For 9 crystals that contain tantalum, the density and formation energy were calculated with rev-vdW-DF2 using CP2K, and the results are given below.

```
crystal        structure  density (g/cm³)  formation energy (eV/atom)
TaGaCd2Bi4          Pmm2            7.447                        0.45
TaTlSe4            P-6m2            7.935                       -0.22
HfTaSe4             P2/m            8.000                       -1.10
TaWSe4             P-6m2            8.669                       -0.66
Zr2TaC3            P-3m1            8.964                       -0.96
Ta2Nb2WMoC3N3         Cm           11.886                       -0.81
TaPd2               Immm           13.903                       -0.48
HfTa2C3            P-3m1           13.942                       -0.93
TaW3                Cmmm           18.608                       -0.06
```

In this table, the density does not follow the formation energy in any clear way. The density ranges from 7.447 g/cm³ for TaGaCd2Bi4 to 18.608 g/cm³ for TaW3.